### Calculated densities of states near the Fermi level of crystals of three elements

We look at the densities of states near the Fermi level of 10 crystals of three elements. The numbers are calculated, not measured. The method is RPBE, and the program is GPAW 26.7.0. These calculations use structures that were relaxed with rev-vdW-DF2. Note the difference in origin: the mean atomic mass is set by the formula, while the other values are calculated.

```
crystal          DOS within 0.2 eV of the Fermi level (states/eV per atom)  mean atomic mass (u)
CuGeO2 (P4/nmm)                                                      0.271                    42
MoSnSe4 (P-6m2)                                                      0.295                    88
MoSnTe4 (P-6m2)                                                      0.386                   121
NbWS4 (Cm)                                                           0.447                    67
NbWSe4 (Cm)                                                          0.503                    99
NbWTe4 (Cm)                                                          0.533                   131
MnPTe3 (C2/m)                                                        0.630                    94
CrPI (P-6m2)                                                         0.708                    70
WAsBr (P-6m2)                                                        0.746                   113
MoAsBr (P-6m2)                                                       0.931                    84
```

Of all crystals in the table, MoAsBr has the highest density of states near the Fermi level, at 0.931 states/eV per atom. The lowest density of states near the Fermi level belongs to CuGeO2, at 0.271 states/eV per atom. In this table, knowing the density of states near the Fermi level of a crystal tells us little about its mean atomic mass. In NbWS4 0.447 states/eV per atom, NbWSe4 0.503 states/eV per atom, NbWTe4 0.533 states/eV per atom, one element moves down its group. At each step the density of states near the Fermi level increases.